## Computed maximum atomic spin moment and gap between filled and empty levels in point defects in crystals that contain oxygen

I ran B3LYP calculations in VASP for 7 point defects in crystals that contain oxygen, and the table gives the resulting maximum atomic spin moment and gap between filled and empty levels. The crystal structures had been relaxed with r2SCAN before these calculations.

```
crystal    crystal structure                                      defect  max. spin moment of an atom (μB)  gap between filled and empty levels (eV)
YTaO4                  I-4m2  O vacancy (next to 2 Ta), cell of 29 atoms                               0.0                                     1.023
BiFeO3                   R3c                  Mn-doped, cell of 30 atoms                               4.0                                     2.599
ZnWO4                   P2/c                                     12.5% N                               0.6                                     2.326
Ba6Ni5O15                R32                  Pd-doped, cell of 26 atoms                               1.7                                     2.631
AlFeBi2O6                 R3                  Ti-doped, cell of 40 atoms                               4.1                                     0.552
LiIO3                   P6_3                 I vacancy, cell of 29 atoms                               0.1                                     0.000
MnCO3                   R-3c                Mn vacancy, cell of 39 atoms                               4.6                                     0.584
```

The gap between filled and empty levels did not follow the maximum atomic spin moment in any clear way here. The smallest gap between filled and empty levels belonged to the I vacancy in LiIO3 (0.000 eV) and the largest gap between filled and empty levels to Pd-doped Ba6Ni5O15 (2.631 eV).